For 6 films with (10-10) faces, the density of states near the Fermi level and work function were calculated with PBEsol in GPAW 26.7.0. The results are listed in the table below. Structural relaxation preceded the calculations and was done with r2SCAN.

```
crystal         crystal structure    film  DOS within 0.2 eV of the Fermi level (states/eV per atom)  work function (eV)
NbS(10-10)              NiAs type  11.3 Å                                                       0.65                4.28
BaAu5(10-10)               P6/mmm   8.0 Å                                                       0.60                4.38
TiMoC2(10-10)                R-3m   5.3 Å                                                       0.56                4.20
ZrTi2N3(10-10)              P-3m1   8.0 Å                                                       0.55                4.01
NbN(10-10)              NiAs type   7.7 Å                                                       0.50                3.61
Zr2TaC3(10-10)              P-3m1   8.4 Å                                                       0.40                3.66
```

BaAu5(10-10) has the largest work function in the table (4.38 eV). The smallest work function is found for NbN(10-10) (3.61 eV). There is a general tendency for the density of states near the Fermi level to be higher where the work function is larger. BaAu5(10-10) and NbS(10-10) run against this tendency. Although the work function of BaAu5(10-10) is larger, 4.38 eV as against 4.28 eV, its density of states near the Fermi level (0.60 states/eV per atom) is lower than that of NbS(10-10) (0.65 states/eV per atom).